This table holds calculated values for 9 crystals of space group Amm2. It gives their mean nearest-neighbour distance, maximum zone-centre phonon frequency without LO shift and Poisson's ratio. MACE-MPA-0 in MACE was used.

```
crystal	mean nearest-neighbour distance (Å)	max. phonon at Γ, no LO shift (cm⁻¹)	Poisson's ratio
TaNb4N5	2.23	569	0.3117
CaHfSi2	2.63	348	0.2322
MgBe3O4	1.67	898	0.3108
Al3NiCuRu3	2.55	333	0.2752
TaNbN2	2.22	631	0.2800
KScZr2O6	2.11	772	0.3829
Co5NiSi3	2.28	446	0.3458
YbZrSi2	2.64	353	0.2281
IrMoO5	1.91	736	0.3527
```

The mean nearest-neighbour distance and the Poisson's ratio tend to move in opposite directions. A larger mean nearest-neighbour distance mostly goes with a lower Poisson's ratio. Compare KScZr2O6 and MgBe3O4. KScZr2O6 has a larger mean nearest-neighbour distance, 2.11 Å against 1.67 Å. Yet its Poisson's ratio is higher, 0.3829 against 0.3108.